Crystals of space group P4/mmm: Fermi velocities

The table covers 13 crystals of space group P4/mmm. Their Fermi velocities were obtained from calculations with r2SCAN in the unnamed code. The crystal structures had been relaxed beforehand with PBEsol. Mean atomic masses are taken from the chemical formula, not calculated.

```
crystal  mean atomic mass (u)  mean Fermi velocity (×10⁵ m/s)
Zr2CN                    52.1                             8.6
AgAu                    152.4                            12.5
ZrZn2Ge                  73.7                             8.1
TiZn2Ge                  62.8                             6.6
Ta2CoRu                 130.5                             3.8
MnAl2Ni                  41.9                             4.7
Al2CoCu                  44.1                             7.6
CuPtTe2                 128.5                             9.0
MnAl2Co                  42.0                             4.9
Al2NiRu                  53.4                             5.5
HfZn2Ge                  95.5                             7.9
CoPt                    127.0                             4.6
TiTaIr2                 153.3                             4.6
```

The highest Fermi velocity belongs to AgAu and the lowest Fermi velocity to Ta2CoRu. In this set, knowing the mean atomic mass gives no useful indication of the Fermi velocity.

The mean Fermi velocity is 5.2 ×10⁵ m/s for the 4 crystals that contain cobalt and 7.5 ×10⁵ m/s for all others. Replacing one element by the next one down its group does not shift the Fermi velocity consistently: TiZn2Ge 6.6 ×10⁵ m/s, ZrZn2Ge 8.1 ×10⁵ m/s, HfZn2Ge 7.9 ×10⁵ m/s.